## Status of the minimum direct gap and volume per atom calculations for crystals that contain carbon

In this round I calculated minimum direct gap and volume per atom for 16 crystals that contain carbon using VASP 6.6.1 with RPBE, and I list the values here. The mean atomic mass in the table is not a calculated result. It follows directly from the formula of each crystal.

\begin{tabular}{lrrr}
\hline
crystal & minimum direct gap (eV) & mean atomic mass (u) & volume per atom (Å³) \\
\hline
SiC3 (P-4m2) & 1.83 & 16.03 & 8.2 \\
SiC (R3m) & 3.24 & 20.05 & 10.6 \\
SiC (zinc blende) & 4.51 & 20.05 & 10.6 \\
SiC (wurtzite) & 3.95 & 20.05 & 10.6 \\
TiSiC2 (P3m1) & 0.92 & 24.99 & 12.1 \\
VGaC2 (P6\_3mc) & 1.06 & 36.17 & 12.4 \\
SnC2O6 (C222) & 2.04 & 26.53 & 12.6 \\
GeC (R-3m) & 1.54 & 42.32 & 12.9 \\
HfSiC2 (P3m1) & 0.88 & 57.65 & 13.5 \\
TiC (zinc blende) & 0.51 & 29.94 & 13.5 \\
ZrSiC2 (P3m1) & 0.85 & 35.83 & 13.7 \\
TaGaC2 (P6\_3mc) & 1.36 & 68.67 & 13.9 \\
ScZnAlC2 (P-4m2) & 0.68 & 32.27 & 13.9 \\
SiCO4 (P-3m1) & 1.41 & 17.35 & 14.2 \\
SnC (zinc blende) & 0.51 & 65.36 & 16.8 \\
SnC (P6\_3mc) & 0.58 & 65.36 & 16.8 \\
\hline
\end{tabular}

Down the group, the minimum direct gap goes up and down rather than in one direction: TiSiC2 0.92 eV, ZrSiC2 0.85 eV, HfSiC2 0.88 eV. As far as I can see, the minimum direct gap tends to run against the volume per atom: where the volume per atom is larger, the minimum direct gap is usually smaller. I note an exception in SiCO4 compared with TiC: its volume per atom is larger (14.2 Å³ versus 13.5 Å³), while its minimum direct gap is larger (1.41 eV versus 0.51 eV). For the 8 entries that contain silicon, I get a mean minimum direct gap of 2.20 eV. The other crystals give a mean of 1.04 eV.